The minimum direct gap and mean nearest-neighbour distance in this table come from AM05 calculations in VASP 6.6.1 and cover 12 crystals that contain potassium.

<table>
<tr><th>crystal</th><th>minimum direct gap (eV)</th><th>mean nearest-neighbour distance (Å)</th></tr>
<tr><td>KNbO3 (cubic perovskite)</td><td>2.17</td><td>2.160</td></tr>
<tr><td>KZnF3 (cubic perovskite)</td><td>5.42</td><td>2.210</td></tr>
<tr><td>K2NaBiF6 (P4/mmm)</td><td>3.37</td><td>2.347</td></tr>
<tr><td>KYCdN2 (P-4m2)</td><td>1.28</td><td>2.452</td></tr>
<tr><td>KLaO2 (R-3m)</td><td>3.85</td><td>2.551</td></tr>
<tr><td>K2VAgSe4 (Fddd)</td><td>1.10</td><td>2.605</td></tr>
<tr><td>K2O (antifluorite)</td><td>2.43</td><td>2.773</td></tr>
<tr><td>KGaTe2 (I-42d)</td><td>1.43</td><td>2.847</td></tr>
<tr><td>KCl (rock salt)</td><td>5.15</td><td>3.176</td></tr>
<tr><td>K2Se (antifluorite)</td><td>2.35</td><td>3.333</td></tr>
<tr><td>KNa2Sb (Heusler)</td><td>0.70</td><td>3.355</td></tr>
<tr><td>KBaI2Br (P4/mmm)</td><td>3.59</td><td>3.496</td></tr>
</table>

Knowing the minimum direct gap of a crystal here tells you little about its mean nearest-neighbour distance. The largest minimum direct gap in the table belongs to KZnF3 (5.42 eV), the smallest to KNa2Sb (0.70 eV).